### Computed lattice parameter a and band gap for crystals of space group P-4m2 that contain selenium

Below are 6 crystals of space group P-4m2 that contain selenium with their lattice parameter a and band gap. The values come from calculations with LAK, run in VASP 6.6.1.

```json
[
  {"crystal": "Zn2TeSe", "a (Å)": 4.2489, "band gap (eV)": 1.69},
  {"crystal": "MgCdSe2", "a (Å)": 4.3174, "band gap (eV)": 2.27},
  {"crystal": "Cd2SeS", "a (Å)": 4.3229, "band gap (eV)": 1.41},
  {"crystal": "Zn2SeS", "a (Å)": 3.9517, "band gap (eV)": 2.44},
  {"crystal": "MgZnSe2", "a (Å)": 4.1455, "band gap (eV)": 2.75},
  {"crystal": "Zn2SeO", "a (Å)": 3.7581, "band gap (eV)": 1.12}
]
```

Cd2SeS has the largest lattice parameter a in the table, 4.3229 Å. Zn2SeO has the smallest lattice parameter a, 3.7581 Å. Knowing the band gap of a crystal here says little about its lattice parameter a.